**Crystals that contain manganese: formation energy, net spin moment per atom outside the frozen 4f shells and volume per atom**

With PBE in VASP, we calculate the formation energy, net spin moment per atom outside the frozen 4f shells and volume per atom of 10 crystals that contain manganese and list them below. The column of mean atomic mass needs no calculation. We read it off the formula.

```
crystal,structure,formation energy (eV/atom),mean atomic mass (u),"net moment per atom, without frozen 4f (μB)",volume per atom (Å³)
TbMnB4,Pbam,-0.639,42.9,0.2,9.65
TbMn2Ir2B4,P4_2,-0.538,77.4,0.2,11.68
Ho2MnGa9Ru4,I4/mmm,-0.421,88.5,0.0,15.97
TmMnAl3,Pnma,-0.317,61.0,0.3,17.98
La3PrMnPt,I-4m2,-0.292,134.6,0.0,29.94
Nd11Mn4In9,Cmmm,-0.278,118.3,0.5,26.82
Tm2V3Mn2Ga12,R-3m,-0.200,75.6,0.0,16.72
Er3Mn6Ge2,Im-3m,-0.164,88.8,1.4,16.82
Tm4Mn12Ge,Im-3m,0.155,82.8,0.2,16.40
Ho2Mn4Tl5,P2_1/m,0.220,142.9,1.3,22.47
```

We find the largest volume per atom for La3PrMnPt, at 29.94 Å³, and the smallest volume per atom for TbMnB4, at 9.65 Å³. On the whole, the crystals with the higher mean atomic mass also have the larger volume per atom. The tendency fails for Ho2MnGa9Ru4 against TmMnAl3: the mean atomic mass of Ho2MnGa9Ru4 is higher (88.5 u versus 61.0 u), and still its volume per atom is smaller (15.97 Å³ versus 17.98 Å³).

As a rule, PBE slightly overestimates volumes, which makes the densities slightly too low.